**Table of mean nearest-neighbour distance, density, minimum optical phonon frequency and elastic constant C12 for crystals that contain lithium**

The values of mean nearest-neighbour distance, density, minimum optical phonon frequency and elastic constant C12 in this table are calculated, not measured. They come from PET-OMAD-S runs in UPET for 8 crystals that contain lithium.

```
crystal     structure  mean nearest-neighbour distance (Å)  density (g/cm³)  min. optical phonon at Γ (cm⁻¹)  C12 (GPa)
Li2MgCd         F-43m                               2.8942            3.350                              162      28.73
NaLiSc2S4      P4/mmm                               2.5431            2.902                               81      31.65
LiZn2InSe4      I-42m                               2.4743            4.942                               65      37.45
LiIn5Se8        F-43m                               2.6145            5.604                               34      43.72
LiMg2Pt      P6_3/mmc                               2.6496            5.966                               64      51.58
LiZnCu2       Heusler                               2.5020            6.866                              131      91.56
Li2WSnO6         P4/m                               2.0037            6.087                             −199     111.45
LiAu2       CdI2 type                               2.6769           14.147                               18     122.23
```

Crystals with a higher elastic constant C12 mostly have a higher density as well. The tendency has exceptions. Compare NaLiSc2S4 with Li2MgCd. The elastic constant C12 of NaLiSc2S4 is higher, at 31.65 GPa versus 28.73 GPa. Its density, at 2.902 g/cm³ versus 3.350 g/cm³, is lower all the same.

A negative phonon frequency in this table is to be read as an imaginary one. Where it occurs, this form of the structure is not stable. Whether each of these crystals can be made is not shown by the calculations. Some are known only in theory.